## Computed effective hole mass and density for crystals of space group P-43m

We report the calculated effective hole mass and density of 9 crystals of space group P-43m. All values come from LDA runs in CP2K.

| crystal | hole mass (mₑ) | density (g/cm³) |
|---|---|---|
| K7NaS4 | 2.879 | 2.0 |
| Al4AsP3 | 0.312 | 2.8 |
| B4PN3 | 0.420 | 3.4 |
| Mg3CdSe4 | 0.370 | 4.0 |
| GaAl3As4 | 0.200 | 4.2 |
| B4SbP3 | 0.294 | 4.2 |
| Al4Sb3As | 0.189 | 4.2 |
| Cd4TeS3 | 0.171 | 5.3 |
| GaB3As4 | 0.207 | 5.4 |

Crystals with a higher density tend to have a smaller effective hole mass. Compared with Al4Sb3As, GaB3As4 has a higher density, 5.4 g/cm³ against 4.2 g/cm³, and nevertheless a larger effective hole mass, 0.207 mₑ against 0.189 mₑ. K7NaS4 has the largest effective hole mass in the table at 2.879 mₑ, while Cd4TeS3 has the smallest at 0.171 mₑ.